Using SIESTA 5.4.2 with LDA, we calculated the Debye temperature and lattice parameter c of 6 crystals of space group Pnnm. Here are the numbers.

<table>
<tr><th>crystal</th><th>elastic Debye temperature (K)</th><th>c (Å)</th></tr>
<tr><td>RuP2</td><td>658</td><td>2.85</td></tr>
<tr><td>RuAs2</td><td>486</td><td>2.97</td></tr>
<tr><td>RuSb2</td><td>373</td><td>3.18</td></tr>
<tr><td>LiAuS2</td><td>197</td><td>3.50</td></tr>
<tr><td>MgCl2</td><td>367</td><td>3.67</td></tr>
<tr><td>InS</td><td>237</td><td>3.94</td></tr>
</table>

For the lattice parameter c, the range runs from 2.85 Å for RuP2 up to 3.94 Å for InS. As a rule of thumb for this table, the larger the lattice parameter c, the lower the Debye temperature, although the trend is not strict. The trend does not hold for MgCl2 and LiAuS2. The lattice parameter c is 3.67 Å for MgCl2 and 3.50 Å for LiAuS2, while the Debye temperature is 367 K for MgCl2, which is higher than the 197 K of LiAuS2. The mean lattice parameter c is 3.00 Å for the group of 3 crystals that contain ruthenium, against 3.70 Å outside that group.